Here we look at 7 tungsten-doped crystals that contain oxygen. The table shows their gap between filled and empty levels, distance to the site's neighbours and change in volume per atom. We calculated these values with PBE, using the unnamed plane-wave code.

```
crystal,crystal structure,defect,gap between filled and empty levels (eV),mean distance to neighbours (Å),change in volume (%)
Ca2NbBiO6,Amm2,"W-doped, cell of 40 atoms",0.40,1.83,-0.1
Mn5O8,C2/m,"W-doped, cell of 26 atoms",0.22,1.90,11.4
TaAlN2O,Cc,"W-doped, cell of 30 atoms",0.50,1.90,-0.2
TaNbO5,Immm,"W-doped, cell of 28 atoms",0.00,1.91,-0.5
K2TaNbO6,P4/mmm,"W-doped, cell of 40 atoms",0.00,1.96,-0.6
TaNbAl2O8,Pnc2,"W-doped, cell of 48 atoms",0.00,1.98,-0.2
HfO2,P2_1/c,"W-doped, cell of 24 atoms",0.89,2.12,-1.0
```

A pattern appears when we sort by distance to the site's neighbours. As the distance to the site's neighbours becomes larger, the change in volume per atom mostly becomes smaller. Some crystals may break the pattern. Here is one exception. The distance to the site's neighbours of W-doped TaNbAl2O8 is 1.98 Å, and that of W-doped TaNbO5 is 1.91 Å. So W-doped TaNbAl2O8 has the larger distance to the site's neighbours. But the change in volume per atom of W-doped TaNbAl2O8 is larger: -0.2 %, compared with -0.5 % for W-doped TaNbO5. The distance to the site's neighbours is largest for W-doped HfO2. Its value is 2.12 Å. The distance to the site's neighbours is smallest for W-doped Ca2NbBiO6. Its value is 1.83 Å.